# Volume per atom, density and minimum direct gap of crystals that contain bismuth, calculated values

The following table gives the volume per atom, density and minimum direct gap for 12 crystals that contain bismuth. These values come from r2SCAN+D3(BJ) calculations carried out in the unnamed code. The mean atomic mass follows from the formula alone and does not depend on the calculations.

<table>
<tr><th>crystal</th><th>structure</th><th>mean atomic mass (u)</th><th>volume per atom (Å³)</th><th>density (g/cm³)</th><th>minimum direct gap (eV)</th></tr>
<tr><td>Bi2S2O</td><td>P4/nmm</td><td>99.62</td><td>21.652</td><td>7.6</td><td>1.10</td></tr>
<tr><td>Bi4Te3S3</td><td>P2/m</td><td>131.49</td><td>30.619</td><td>7.1</td><td>0.51</td></tr>
<tr><td>BiSBr</td><td>Pnma</td><td>106.98</td><td>27.491</td><td>6.5</td><td>2.37</td></tr>
<tr><td>LaAl2BiO6</td><td>P-3m1</td><td>49.78</td><td>13.081</td><td>6.3</td><td>3.02</td></tr>
<tr><td>Sc2Bi2Te3Se3</td><td>Cm</td><td>112.76</td><td>30.073</td><td>6.2</td><td>0.71</td></tr>
<tr><td>Bi3SbTe6</td><td>Cm</td><td>151.43</td><td>34.467</td><td>7.3</td><td>0.59</td></tr>
<tr><td>BiSe2</td><td>C2/m</td><td>122.31</td><td>27.834</td><td>7.3</td><td>1.02</td></tr>
<tr><td>Bi2Te2Se</td><td>R-3m</td><td>150.43</td><td>32.942</td><td>7.6</td><td>0.55</td></tr>
<tr><td>BiTeI</td><td>P6_3mc</td><td>154.49</td><td>38.658</td><td>6.6</td><td>1.55</td></tr>
<tr><td>Bi2Se3</td><td>Pnma</td><td>130.97</td><td>28.416</td><td>7.7</td><td>1.30</td></tr>
<tr><td>KZr2BiO6</td><td>C2/m</td><td>52.65</td><td>18.088</td><td>4.8</td><td>3.60</td></tr>
<tr><td>BiBrO</td><td>P4/nmm</td><td>101.63</td><td>20.982</td><td>8.0</td><td>2.79</td></tr>
</table>

The mean atomic mass mostly increases together with the volume per atom. Compared with BiBrO, Bi2S2O has a larger volume per atom (21.652 Å³ against 20.982 Å³) but a lower mean atomic mass (99.62 u against 101.63 u), contrary to the trend. The 4 crystals that contain oxygen have a mean volume per atom of 18.451 Å³, compared with 31.312 Å³ for the others. Values of the volume per atom lie between 13.081 Å³, for LaAl2BiO6, and 38.658 Å³, for BiTeI. Some of these crystals exist only on paper, and calculations of this kind cannot show whether all of them can be made.